Here are 13 silicon vacancies with their defect formation energy, maximum shift of a host atom and outward shift of the neighbours. The values come from PBEsol calculations run in VASP 6.6.1.

| crystal | crystal structure | defect | defect formation energy (eV) | max. shift of a host atom (Å) | mean outward shift of neighbours (Å) |
|---|---|---|---|---|---|
| Ta2Si | I4/mcm | Si vacancy, cell of 23 atoms | 1.8 | 0.073 | −0.065 |
| HfTiSi4 | Amm2 | Si vacancy (site 3 of 4), cell of 29 atoms | 1.6 | 0.087 | −0.017 |
| La2Al3Si | P-6m2 | Si vacancy, cell of 23 atoms | 2.4 | 0.087 | −0.087 |
| Si3GeO8 | Cmmm | Si vacancy (site 2 of 2), cell of 23 atoms | 14.2 | 0.120 | 0.100 |
| TiPt7Si8 | Pm | Si vacancy (site 2 of 8), cell of 31 atoms | 1.5 | 0.132 | −0.004 |
| PdPt3Si4 | Pm | Si vacancy (site 2 of 4), cell of 31 atoms | 1.0 | 0.158 | −0.008 |
| TiNiSi4 | R-3m | Si vacancy (10-fold site), cell of 23 atoms | 1.5 | 0.205 | −0.047 |
| ZrHfTi2Si8 | Pm | Si vacancy (site 6 of 8), cell of 23 atoms | 1.4 | 0.248 | −0.043 |
| MoSiC2 | R3m | Si vacancy, cell of 27 atoms | 4.0 | 0.307 | 0.281 |
| Pd6Si2Ge | P-62m | Si vacancy, cell of 26 atoms | 2.2 | 1.674 | 0.042 |
| TiNiSi2 | P4/mmm | Si vacancy (site 2 of 2), cell of 31 atoms | −0.3 | 1.693 | −0.122 |
| SiSn | Imm2 | Si vacancy (site 3 of 3), cell of 29 atoms | 0.9 | 1.886 | −0.452 |
| Si5Sn3 | P3m1 | Si vacancy (site 4 of 5), cell of 31 atoms | −0.4 | 1.911 | −0.479 |

Outward shift of the neighbours and defect formation energy tend to move together here. The crystals with a larger outward shift of the neighbours mostly show a higher defect formation energy. Compare the Si vacancy in PdPt3Si4 and the Si vacancy in La2Al3Si: the Si vacancy in PdPt3Si4 has an outward shift of the neighbours of −0.008 Å and the Si vacancy in La2Al3Si one of −0.087 Å, so the Si vacancy in PdPt3Si4 has the larger outward shift of the neighbours. Its defect formation energy is lower, though: 1.0 eV for the Si vacancy in PdPt3Si4, 2.4 eV for the Si vacancy in La2Al3Si. The highest defect formation energy belongs to the Si vacancy in Si3GeO8 (14.2 eV), the lowest to the Si vacancy in Si5Sn3 (−0.4 eV). Defect energies are given for neutral defects, with atoms exchanged with the pure elements.